# Computed distance to the site's neighbours and change in volume per atom of point defects in crystals that contain silicon

The distance to the site's neighbours and change in volume per atom in the following table were computed in MACE with MACE-MPA-0, for 13 point defects in crystals that contain silicon.

```
crystal     crystal structure                                                             defect  mean distance to neighbours (Å)  change in volume (%)
TaSiC2                    R3m                                          B-doped, cell of 28 atoms                            1.759                 -2.41
SiO2                   P6_322                                          F-doped, cell of 36 atoms                            1.760                  1.10
Si2GeN4                P2_1/m                                                            6.25% C                            1.810                  1.10
SiC                    P6_3mc                                          B-doped, cell of 48 atoms                            1.919                  0.68
Si7SnC8                   R3m                                                            3.12% B                            1.935                  0.55
SiGe3                      Cm                                         Al-doped, cell of 24 atoms                            2.459                  0.63
Si2Ge                      Cm                                                           12.5% Mg                            2.611                  4.66
RuSi                    P2_13                                                           12.5% Fe                            2.660                 -1.51
ZnCu2SiSe4             Pmn2_1                                                             25% Cd                            2.679                  1.50
TiSi                     Cmmm                  12.5% Ge, +1.2% biaxial strain in the (100) plane                            2.766                  1.44
TiTaSi2                  Immm  Al-doped, +1% biaxial strain in the (010) plane, cell of 32 atoms                            2.780                 -0.06
WSiGe                    Amm2                                                             25% Sn                            2.793                  3.28
BaSi2               CdI2 type                                                             25% Sc                            3.080                 -7.19
```

I don't see a clear connection between the change in volume per atom and the distance to the site's neighbours in these results.